Fermi velocity and density of states near the Fermi level of crystals that contain titanium, calculated values

The following table gives the Fermi velocity and density of states near the Fermi level for 17 crystals that contain titanium. These values come from rSCAN calculations carried out in VASP 6.6.1. The calculations start from structures previously relaxed with PBE. Mean atomic masses are obtained from the formula and are not results of the calculations.

| crystal | structure | mean Fermi velocity (×10⁵ m/s) | DOS within 0.2 eV of the Fermi level (states/eV per atom) | mean atomic mass (u) |
|---|---|---|---|---|
| TiWSe2 | P-3m1 | 3.958 | 0.708 | 97 |
| TiMoSe2 | P-3m1 | 3.670 | 0.740 | 75 |
| TiRu | CsCl type | 7.331 | 0.229 | 74 |
| TiWN2 | P4/mmm | 6.294 | 0.546 | 65 |
| Zr2TiAl | Heusler | 3.137 | 0.714 | 64 |
| HfTiCN | R3m | 6.693 | 0.297 | 63 |
| TiAlCoAg | P4mm | 3.490 | 0.667 | 60 |
| TiAlCoRh | P4mm | 2.782 | 0.616 | 59 |
| TiAlCoNi | P4mm | 4.165 | 0.448 | 48 |
| TiInCN | P4/mmm | 5.467 | 0.286 | 47 |
| TiNbSiC | R3m | 4.295 | 0.585 | 45 |
| TiMoN2 | P-6m2 | 2.521 | 0.580 | 43 |
| ZrTiN2 | P4/mmm | 7.147 | 0.426 | 42 |
| ZrTiN2 | R-3m | 6.742 | 0.396 | 42 |
| TiNbCN | P4/mmm | 7.274 | 0.380 | 42 |
| TiNbCN | R3m | 6.321 | 0.339 | 42 |
| TiN | rock salt | 7.180 | 0.416 | 31 |

Values of the Fermi velocity lie between 2.521 ×10⁵ m/s, for TiMoN2, and 7.331 ×10⁵ m/s, for TiRu. The Fermi velocity mostly decreases as the density of states near the Fermi level increases. ZrTiN2 (P4/mmm) departs from this trend. Its density of states near the Fermi level is higher than that of TiInCN (0.426 states/eV per atom against 0.286 states/eV per atom), yet its Fermi velocity is higher (7.147 ×10⁵ m/s against 5.467 ×10⁵ m/s).